In this round I calculated mean nearest-neighbour distance and density for 7 crystals of space group Pnma that contain phosphorus using SevenNet with SevenNet-0, and I list the values here. The column of mean atomic mass is derived from the formula of each crystal rather than calculated.

| crystal | mean atomic mass (u) | mean nearest-neighbour distance (Å) | density (g/cm³) |
|---|---|---|---|
| LiZnPO4 | 23.9 | 1.71 | 3.77 |
| LiCdPO4 | 30.6 | 1.74 | 4.21 |
| LiHgPO4 | 43.2 | 1.75 | 5.68 |
| MnP | 43.0 | 2.28 | 6.04 |
| WP | 107.4 | 2.48 | 12.11 |
| ZrP2 | 51.1 | 2.59 | 5.03 |
| ZrNbP | 71.7 | 2.63 | 6.90 |

On the whole, a higher mean atomic mass is mostly found in the crystals whose density is higher. The trend does not hold for MnP and ZrP2. Although the density of MnP is higher (6.04 g/cm³ compared with 5.03 g/cm³), its mean atomic mass of 43.0 u is lower than the 51.1 u of ZrP2. ZrP2 is less dense than MnP even though its atoms are heavier. The reason is that they take up more room: the volume per atom is 16.855 Å³ against 11.818 Å³. Since density is the mean atomic mass divided by the volume per atom, this accounts for the difference. Among these results, LiZnPO4 has the lowest density (3.77 g/cm³) and WP the highest density (12.11 g/cm³). In the series LiZnPO4 3.77 g/cm³, LiCdPO4 4.21 g/cm³, LiHgPO4 5.68 g/cm³, only one element changes, moving down a group, and the density rises at each step. Averaged over the 3 crystals that contain oxygen, the density is 4.55 g/cm³. For the rest it is 7.52 g/cm³.